Sheets that contain selenium compared by mean nearest-neighbour distance and interlayer binding energy

Using VASP with r2SCAN+rVV10, we obtained the mean nearest-neighbour distance and interlayer binding energy of 7 sheets that contain selenium, listed in the table below.

```json
[
  {"crystal": "Ge2BiSbSe5", "form": "parallel, Se over Sb", "mean nearest-neighbour distance (Å)": 2.8035, "binding energy of the two layers (J/m²)": 0.28},
  {"crystal": "PtSe2", "form": "parallel, Se over a deeper Se", "mean nearest-neighbour distance (Å)": 2.5106, "binding energy of the two layers (J/m²)": 0.32},
  {"crystal": "HfTeSe", "form": "turned 180°, Se over Te", "mean nearest-neighbour distance (Å)": 2.7380, "binding energy of the two layers (J/m²)": 0.17},
  {"crystal": "BiSbTe2Se", "form": "turned 180°, Te over Te", "mean nearest-neighbour distance (Å)": 3.0130, "binding energy of the two layers (J/m²)": 0.17},
  {"crystal": "GeSb2Se4", "form": "parallel, Se over Se", "mean nearest-neighbour distance (Å)": 2.7631, "binding energy of the two layers (J/m²)": 0.19},
  {"crystal": "InSe", "form": "turned 180°, Se over Se", "mean nearest-neighbour distance (Å)": 2.6446, "binding energy of the two layers (J/m²)": 0.13},
  {"crystal": "PtSeS", "form": "turned 180°, Se over S", "mean nearest-neighbour distance (Å)": 2.4378, "binding energy of the two layers (J/m²)": 0.17}
]
```

The mean nearest-neighbour distance and the interlayer binding energy show no clear relation in this table.